The table lists the maximum atomic spin moments of 11 crystals that contain cobalt, calculated with PBEsol in Quantum ESPRESSO. The mean atomic mass is not a calculated result. It follows directly from the chemical formula.

```
crystal               mean atomic mass (u)  max. spin moment of an atom (μB)
Fe5Co3NiPt (P4mm)                       71                             2.765
Mn2FeCo3P3 (Amm2)                       48                             2.573
FeCo6 (R-3)                             58                             2.525
Ba2CoSi2O7 (P-42_1m)                    42                             2.381
CoPd (Cmmm)                             83                             1.977
CoRh (Fd-3m)                            81                             1.947
CoNi2Cu2 (R-3m)                         61                             1.743
Co2NiCu (P2/m)                          60                             1.711
CoCu (Amm2)                             61                             1.704
LaScCoO4 (I4mm)                         44                             0.847
Co8As3P (Pm)                            61                             0.446
```

Sorted by mean atomic mass, the crystals show no systematic order in maximum atomic spin moment. Fe5Co3NiPt has the largest maximum atomic spin moment in the table (2.765 μB). The smallest maximum atomic spin moment is found for Co8As3P (0.446 μB). The mean maximum atomic spin moment is 2.621 μB for the 3 crystals that contain iron and 1.595 μB for all others.